Notes on crystals of two elements: density, density of states near the Fermi level and Fermi velocity

This table lists the density, density of states near the Fermi level and Fermi velocity of 8 crystals of two elements. All values were calculated with SCAN+rVV10 in VASP.

\begin{tabular}{lrrrr}
\hline
crystal & structure & density (g/cm³) & DOS within 0.2 eV of the Fermi level (states/eV per atom) & mean Fermi velocity (×10⁵ m/s) \\
\hline
FeS & rock salt & 4.8 & 1.10 & 2.25 \\
TiAl & P4/mmm & 3.9 & 0.76 & 4.17 \\
AsS & wurtzite & 3.8 & 0.74 & 4.14 \\
Al2Co & antifluorite & 4.3 & 0.58 & 6.03 \\
Te2C & CdI2 type & 7.1 & 0.57 & 7.35 \\
AsS & NiAs type & 4.8 & 0.44 & 9.36 \\
CoGe2 & fluorite & 7.9 & 0.42 & 6.55 \\
Al2Pt & antifluorite & 8.2 & 0.37 & 10.35 \\
\hline
\end{tabular}

Of all crystals here, Al2Pt has the highest density: 8.2 g/cm³. AsS (wurtzite) has the lowest density: 3.8 g/cm³. In most cases a higher density goes with a lower density of states near the Fermi level. FeS and AsS (wurtzite) break the pattern. FeS has the higher density, at 4.8 g/cm³ against 3.8 g/cm³. Its density of states near the Fermi level, 1.10 states/eV per atom, is higher than the 0.74 states/eV per atom of AsS (wurtzite). Among the crystals that contain sulfur, 3 in all, the mean density is 4.5 g/cm³. Among the others it is 6.3 g/cm³.